**Table of minimum direct gaps for crystals that contain germanium**

Using VASP 6.6.1 with TASK, minimum direct gaps were computed for 6 crystals that contain germanium, and these values make up the table below. These values were computed on structures relaxed beforehand with r2SCAN+rVV10. Only the mean atomic mass was obtained without calculation, simply from the formula.

```
crystal	structure	mean atomic mass (u)	minimum direct gap (eV)
GeH4	P2_12_12_1	15.33	8.2
InGeTe3	P-31m	114.05	1.4
Ge2TeSe	Pmc2_1	87.96	1.3
GeBi2Te4	R-3m	143.00	1.1
ScGe2BiTe5	P3m1	115.24	0.8
GeBi2Se4	R3m	115.21	0.6
```

Next, set mean atomic mass against minimum direct gap. On the whole, the crystals with a higher mean atomic mass are those with a smaller minimum direct gap. Compare GeBi2Te4 with GeBi2Se4. With 143.00 u against 115.21 u, GeBi2Te4 has the higher mean atomic mass, and still its minimum direct gap is larger: 1.1 eV against 0.6 eV. Of all entries, GeH4 shows the largest minimum direct gap (8.2 eV), while GeBi2Se4 shows the smallest (0.6 eV).